Crystals that contain tantalum: bulk modulus and elastic constant C11

For 12 crystals that contain tantalum we calculated the bulk modulus and elastic constant C11 with PBE, using the unnamed code, and collected the results in the table below.

| crystal | bulk modulus (GPa) | C11 (GPa) |
|---|---|---|
| K4TaSbO6 (P3) | 37 | 73 |
| TaWSe8 (P422) | 48 | 80 |
| TaZn2 (cubic Laves) | 154 | 285 |
| TaFeSb (half-Heusler) | 175 | 326 |
| TaSi2 (P6_422) | 185 | 357 |
| TaAlRu2 (P4/mmm) | 229 | 396 |
| TaN (wurtzite) | 247 | 317 |
| TaNbN (P4/nmm) | 255 | 427 |
| TaNbN2 (P4/mmm) | 320 | 477 |
| TaNb2N3 (P-6m2) | 321 | 588 |
| Ta2Nb3N5 (P-6m2) | 323 | 595 |
| TaW2MoN4 (P3m1) | 354 | 629 |

Across the table, a higher bulk modulus tends to go with a higher elastic constant C11. TaN and TaSi2 are an example where the tendency fails: the bulk modulus of TaN is higher (247 GPa against 185 GPa), and still its elastic constant C11, 317 GPa, is lower than the 357 GPa found for TaSi2. On average, the bulk modulus is 303 GPa for the 6 crystals that contain nitrogen, and 138 GPa for the rest. TaW2MoN4 has the highest bulk modulus in the table, at 354 GPa. The lowest bulk modulus belongs to K4TaSbO6, at 37 GPa.